A table of crystals that contain oxygen with their band gap, density and formation energy

Here are 10 crystals that contain oxygen. For each one the table gives the band gap, density and formation energy. These are calculated values, from r2SCAN runs in the unnamed code. A calculation cannot show that a crystal can be made. Some of those listed exist only on paper.

```
crystal    structure  band gap (eV)  density (g/cm³)  formation energy (eV/atom)
SiGeO4         P-3m1           4.74             2.44                     -2.2761
Sr4Hf3O10     I4/mmm           4.30             7.05                     -3.5446
Sr2TiSnO6      Fm-3m           3.58             5.75                     -2.9553
SrLa2O4         Cmcm           3.11             5.86                     -3.4062
MgHfAl2O6     P4/mmm           2.88             6.20                     -2.9103
Ca2LiOsO6      Fm-3m           0.00             5.58                     -2.1425
AlRuBi2O6     P4/mmm           0.00             9.29                     -1.4697
Ca2Co2O5      P4/mmm           0.00             4.56                     -2.0030
Ti4In2CO       P-3m1           0.00             6.36                     -1.1340
Sr2WMoO6       Fm-3m           0.00             7.13                     -2.6427
```

Here formation energy and band gap mostly move in opposite directions. A higher formation energy usually comes with a smaller band gap. Compare SiGeO4 and SrLa2O4. SiGeO4 has the higher formation energy, -2.2761 eV/atom against -3.4062 eV/atom. But its band gap, 4.74 eV, is larger than the 3.11 eV of SrLa2O4.